The table covers 13 silicon-doped crystals. Their change in volume per atom, substitution energy and distance to the site's neighbours were obtained from calculations with PBEsol in VASP 6.6.1.

| crystal | crystal structure | defect | change in volume (%) | substitution energy (eV) | mean distance to neighbours (Å) |
|---|---|---|---|---|---|
| ScRuBi2O6 | R3 | Si-doped, cell of 30 atoms | -3.006 | -2.128 | 1.86 |
| IrO2 | P4_2/mnm | Si-doped, cell of 24 atoms | -2.954 | -4.832 | 1.83 |
| YSb | rock salt | Si-doped, cell of 32 atoms | -1.076 | 1.324 | 2.94 |
| TaCd2SbAs4 | Pmm2 | Si-doped, cell of 32 atoms | -0.832 | 0.522 | 2.58 |
| Ga2In3Sb3As2 | Cm | Si-doped, cell of 30 atoms | -0.670 | 0.899 | 2.47 |
| TiTaAl4 | Amm2 | Si-doped, cell of 36 atoms | -0.475 | -0.026 | 2.81 |
| Al2InN3 | P3m1 | Si-doped, cell of 36 atoms | -0.454 | 1.399 | 1.81 |
| InAs | zinc blende | Si-doped, cell of 32 atoms | -0.297 | 1.350 | 2.57 |
| Ga2InN3 | I-4m2 | Si-doped, +2% biaxial strain in the (001) plane, cell of 30 atoms | -0.281 | -0.701 | 1.80 |
| GaCuSe2 | I-42d | Si-doped, cell of 32 atoms | 0.421 | 1.681 | 2.44 |
| GaAl3N4 | Pm | Si-doped, cell of 32 atoms | 0.484 | 2.697 | 1.79 |
| AlGa2AsN2 | P3m1 | Si-doped, cell of 24 atoms | 5.785 | 1.768 | 2.27 |
| LiBO2 | I-42d | Si-doped, cell of 32 atoms | 6.428 | 4.240 | 1.72 |

The largest change in volume per atom belongs to Si-doped LiBO2 and the smallest change in volume per atom to Si-doped ScRuBi2O6. Crystals with a higher substitution energy tend to have a larger change in volume per atom as well. Si-doped YSb has a higher substitution energy than Si-doped Ga2InN3, 1.324 eV against -0.701 eV, but a smaller change in volume per atom, -1.076 % against -0.281 %. This runs against the trend.